**Calculated distance to the site's neighbours, density of states near the Fermi level, substitution energy and change in volume per atom of bromine-doped crystals**

This table holds calculated distance to the site's neighbours, density of states near the Fermi level, substitution energy and change in volume per atom for 7 bromine-doped crystals. The calculations used PBEsol as implemented in VASP 6.6.1.

\begin{tabular}{lrrrrrr}
\hline
crystal & crystal structure & defect & mean distance to neighbours (Å) & DOS within 0.4 eV of the Fermi level (states/eV per atom) & substitution energy (eV) & change in volume (\%) \\
\hline
PdPtTe4 & P-3m1 & Br-doped, cell of 24 atoms & 2.7523 & 0.46 & 0.4 & -0.1 \\
PtBiTe & P2\_13 & Br-doped, cell of 24 atoms & 2.8411 & 0.44 & 0.4 & 0.1 \\
PtTe2 & CdI2 type & Br-doped, cell of 27 atoms & 2.7982 & 0.39 & 0.3 & 0.1 \\
Al2Bi2Te3 & R-3m & Br-doped, cell of 28 atoms & 2.7555 & 0.26 & -0.6 & 0.7 \\
PdSbSe & P2\_13 & Br-doped, cell of 24 atoms & 2.7268 & 0.37 & 0.3 & 1.2 \\
GeSb2Te2Se2 & R-3m & Br-doped, cell of 28 atoms & 3.1398 & 0.38 & -0.4 & 1.7 \\
TiWCS & P-6m2 & Br-doped, cell of 32 atoms & 2.7542 & 0.44 & 1.8 & 1.8 \\
\hline
\end{tabular}

A higher density of states near the Fermi level mostly goes with a higher substitution energy in this table. One case against the trend: for Br-doped PdPtTe4 the density of states near the Fermi level is 0.46 states/eV per atom and the substitution energy is 0.4 eV, for Br-doped TiWCS the density of states near the Fermi level is 0.44 states/eV per atom and the substitution energy is 1.8 eV. The higher density of states near the Fermi level here comes with the lower substitution energy. Range of the density of states near the Fermi level: from 0.26 states/eV per atom for Br-doped Al2Bi2Te3 to 0.46 states/eV per atom for Br-doped PdPtTe4.